**Crystals that contain cobalt, with calculated mean nearest-neighbour distance and net spin moment per atom**

This entry recorded the mean nearest-neighbour distance and net spin moment per atom of 14 crystals that contain cobalt. All values were calculated at the PBE level with the unnamed code.

```
crystal      structure  mean nearest-neighbour distance (Å)  net moment per atom (μB)
La2CoSnO6        Fm-3m                               2.1724                     0.294
Co2RuO4           Imma                               1.9528                     0.381
Fe7Co4Pt3       P4/mmm                               2.5359                     2.015
CoCu2         fluorite                               2.3952                     0.573
Nb3AlCo8           R3m                               2.4743                     0.176
Fe3CoCuPd         Amm2                               2.5307                     1.666
Co4Ni2Rh           R3m                               2.4893                     1.255
Na2FeCoF6         C2/m                               2.1178                     0.700
MnFe4Co6Ni5       Fmmm                               2.4734                     1.629
CoCu           WC type                               2.4991                     0.831
Nb3Co8Mo         P-4m2                               2.4865                     0.320
Ta4Co7Ge6        Im-3m                               2.4888                     0.273
Al6CoIr5          Cmmm                               2.5628                     0.052
TiCo2WO8          Amm2                               1.8024                     0.660
```

Sorting the crystals by net spin moment per atom left their values of mean nearest-neighbour distance without any clear pattern.